### Calculated volume per atom and density for crystals that contain platinum

The table below lists the volume per atom and density of 11 crystals that contain platinum, calculated with SevenNet-0 in SevenNet 0.13.0. The column for the mean atomic mass requires no calculation, as it is given by the formula of each crystal.

```
crystal        structure  mean atomic mass (u)  volume per atom (Å³)  density (g/cm³)
PdPtAsI             P3m1                 125.8                 21.35              9.8
ZrPtGe      half-Heusler                 119.6                 19.96             10.0
Pt4Si3Ge3             Pm                 108.2                 17.33             10.4
YFeNi2Pt2           Amm2                 108.7                 15.89             11.4
Pt6RhIr            P-6m2                 183.2                 15.40             19.8
Ca2Pt3O8            R-3m                  61.0                 13.68              7.4
Ni3PtSi4              Pm                  60.4                 12.99              7.7
MnNi2Pt             Pmm2                  91.9                 12.57             12.1
Fe2Co2NiPt          P4mm                  80.6                 12.13             11.0
MnNi6Pt            Fm-3m                  75.3                 11.64             10.7
Co7PtSi4            Pmm2                  60.0                 11.31              8.8
```

Of the crystals in the table, PdPtAsI has the largest volume per atom, 21.35 Å³, and Co7PtSi4 the smallest, 11.31 Å³. The table suggests that the mean atomic mass generally follows the volume per atom: crystals whose volume per atom is larger mostly have a mean atomic mass that is higher too.

ZrPtGe is one case that doesn't fit. Its volume per atom of 19.96 Å³ is larger than the 15.40 Å³ of Pt6RhIr. Its mean atomic mass of 119.6 u is lower than the 183.2 u of Pt6RhIr. For the 5 crystals that contain nickel, the mean volume per atom is 13.04 Å³, and for all the others it is 16.50 Å³.